**Computed volume per atom, maximum zone-centre phonon frequency without LO shift and Fermi velocity for a set of crystals with the rock-salt structure that contain carbon**

This table reports calculated volume per atom, maximum zone-centre phonon frequency without LO shift and Fermi velocity for 6 crystals with the rock-salt structure that contain carbon. All values come from PBEsol calculations performed in VASP 6.6.1.

| crystal | volume per atom (Å³) | max. phonon at Γ, no LO shift (cm⁻¹) | mean Fermi velocity (×10⁵ m/s) |
|---|---|---|---|
| TaC | 10.967 | 561 | 9.61 |
| MoC | 10.142 | 404 | 6.03 |
| SnC | 13.345 | 259 | 6.66 |
| ThC | 18.602 | 222 | 4.37 |
| InC | 13.540 | 350 | 7.92 |
| PaC | 15.910 | 389 | 4.90 |

Of all entries, ThC has the largest volume per atom and MoC the smallest volume per atom, at 18.602 Å³ and 10.142 Å³ respectively. On the whole, a larger volume per atom is accompanied by a lower maximum zone-centre phonon frequency without LO shift. PaC and SnC go against this tendency. PaC has the larger volume per atom of the two (15.910 Å³ against 13.345 Å³). Yet its maximum zone-centre phonon frequency without LO shift is higher: 389 cm⁻¹ against 259 cm⁻¹.